Crystals of space group I4mm that contain cobalt: calculated maximum atomic spin moment and density of states near the Fermi level

In this example we consider 7 crystals of space group I4mm that contain cobalt. For each of them the maximum atomic spin moment and density of states near the Fermi level were calculated at the r2SCAN level using the unnamed code, and the results are collected in the following table. These calculations start from crystal structures that had been relaxed with PBE.

| crystal | max. spin moment of an atom (μB) | DOS within 0.2 eV of the Fermi level (states/eV per atom) |
|---|---|---|
| Co3Ni2Cu2 | 2.01 | 0.80 |
| Co3Ni2W2 | 2.03 | 0.93 |
| Co3Ni2Pd2 | 2.12 | 0.92 |
| Mn2Co3Ni2 | 2.90 | 0.87 |
| Fe2Co3Ni2 | 2.90 | 0.79 |
| FeCoNi | 3.05 | 0.77 |
| MnFeCo | 3.07 | 0.74 |

Of the crystals in the table, Co3Ni2W2 has the highest density of states near the Fermi level, 0.93 states/eV per atom, and MnFeCo has the lowest, 0.74 states/eV per atom. Broadly speaking, the maximum atomic spin moment decreases as the density of states near the Fermi level increases in this set, so that a higher density of states near the Fermi level generally means a smaller maximum atomic spin moment. Not every crystal fits this picture. For Co3Ni2Pd2 the density of states near the Fermi level is 0.92 states/eV per atom, which is higher than the 0.80 states/eV per atom of Co3Ni2Cu2, but for Co3Ni2Cu2 the maximum atomic spin moment is 2.01 μB, and that of Co3Ni2Pd2, 2.12 μB, is larger. Of the crystals in the table, 3 contain iron. Their mean density of states near the Fermi level is 0.77 states/eV per atom, whereas the remaining crystals have a mean of 0.88 states/eV per atom.